**Calculated mean nearest-neighbour distance, shear modulus and bulk modulus of crystals of space group P-6m2**

The following table gathers calculated mean nearest-neighbour distance, shear modulus and bulk modulus for 7 crystals of space group P-6m2. The calculations were performed in CP2K 2026.2 at the PBE level.

| crystal | mean nearest-neighbour distance (Å) | shear modulus (GPa) | bulk modulus (GPa) |
|---|---|---|---|
| TaNbN2 | 2.2260 | 232.3 | 327.4 |
| WP2 | 2.2759 | 82.1 | 148.4 |
| SrCaO2 | 2.5013 | 45.6 | 87.4 |
| Ge3Sn | 2.5384 | 34.2 | 50.6 |
| TaNbP2 | 2.5424 | 121.4 | 192.9 |
| BaCaO2 | 2.5803 | 27.7 | 77.8 |
| Ca3Se2S | 2.9518 | 30.5 | 49.5 |

In most cases, the crystal with the larger mean nearest-neighbour distance of a given pair is the one with the lower shear modulus. Compare TaNbP2 with SrCaO2: the mean nearest-neighbour distance is larger for TaNbP2 (2.5424 Å, against 2.5013 Å), whereas the shear modulus is higher (121.4 GPa, against 45.6 GPa).